**Crystals that contain titanium: formation energy, mean nearest-neighbour distance and density**

Calculations with PET-MAD-S 1.6 in UPET 0.3.1 give the formation energy, mean nearest-neighbour distance and density shown here. The set holds 15 crystals that contain titanium. Unlike the other values, the mean atomic mass is not computed. It is read off the formula.

```
crystal      structure  mean atomic mass (u)  formation energy (eV/atom)  mean nearest-neighbour distance (Å)  density (g/cm³)
TiSi7C8           P3m1                    21                     -0.3078                                 1.89             3.31
TiV2N3          I4/mmm                    32                     -1.4554                                 2.03             5.91
Ti3AlB           Pm-3m                    36                     -0.4127                                 2.31             3.89
ZrTi2N3           Immm                    38                     -1.9334                                 2.14             6.05
TiMoSi4           F222                    43                     -0.4714                                 2.52             5.26
Ti3TaSi8            Cm                    46                     -0.5045                                 2.48             5.35
ZrTiSi2           Pmm2                    49                     -0.5356                                 2.64             4.88
HfTi3Si4          Pmm2                    54                     -0.5006                                 2.60             5.84
TiTaSi4           C2/m                    57                     -0.4529                                 2.48             6.58
Ti3Al2W         P4/mmm                    64                     -0.2973                                 2.74             6.57
ZrTiTa4Si12         P2                    67                     -0.4819                                 2.55             7.62
Ti2Ta3C5          C2/m                    70                     -0.9116                                 2.19            10.79
HfTiSi2Ge2          C2                    71                     -0.4217                                 2.63             7.44
TiMo              Pmm2                    72                     -0.1103                                 2.67             7.37
TiTa         CsCl type                   114                      0.0918                                 2.83            10.87
```

TiTa has the highest density in the table, at 10.87 g/cm³. TiSi7C8 has the lowest density, at 3.31 g/cm³. Crystals with a higher mean atomic mass mostly have a higher density as well. The trend is not strict. Not every crystal fits. ZrTiSi2 has a higher mean atomic mass than TiV2N3 (49 u against 32 u), but a lower density (4.88 g/cm³ against 5.91 g/cm³). Of the two, ZrTiSi2 has the heavier atoms. Still, it is the less dense one. Its atoms take up more room: 16.607 Å³ per atom against 8.977 Å³ for TiV2N3. Density is mean atomic mass over volume per atom, so this explains it. The 5 crystals that contain tantalum have a mean density of 8.24 g/cm³. The others average 5.65 g/cm³. By mean atomic mass, Ti2Ta3C5 and HfTiSi2Ge2 are almost equal (70 u and 71 u). By density, they are not: 10.79 g/cm³ against 7.44 g/cm³.